### Table of surface energy, ionisation energy and minimum direct gap for films with (101) faces

The surface energy, ionisation energy and minimum direct gap shown here for 7 films with (101) faces are calculated values. CP2K was used, with PBEsol as the method.

```
crystal       crystal structure    film  surface energy (J/m²)  ionisation energy (eV)  minimum direct gap (eV)
NaGaTe2(101)             I4/mcm  10.4 Å                   0.42                    4.93                     1.03
InTlTe2(101)             I4/mcm  10.9 Å                   0.41                    4.70                     0.85
ScAlN2(101)            I4_1/amd   7.7 Å                   1.90                    3.40                     1.61
Bi2SeO2(101)             I4/mmm  11.1 Å                   0.54                    4.63                     1.36
HfO2(101)              P4_2/nmc  11.7 Å                   1.41                    6.96                     4.41
Ca4SiGe(101)             P4/mmm   8.2 Å                   0.55                    2.81                     0.87
ZrSiO4(101)              I4_1/a  12.9 Å                   1.71                    5.96                     3.55
```

Crystals with a larger minimum direct gap tend to have a higher surface energy as well. HfO2(101) and ScAlN2(101) go against this. Although the minimum direct gap of HfO2(101) (4.41 eV) is larger than that of ScAlN2(101) (1.61 eV), a lower surface energy is obtained for HfO2(101): 1.41 J/m² against 1.90 J/m². For HfO2(101), a minimum direct gap of 4.41 eV is calculated, which is the largest in the table. The smallest minimum direct gap is that of InTlTe2(101), 0.85 eV.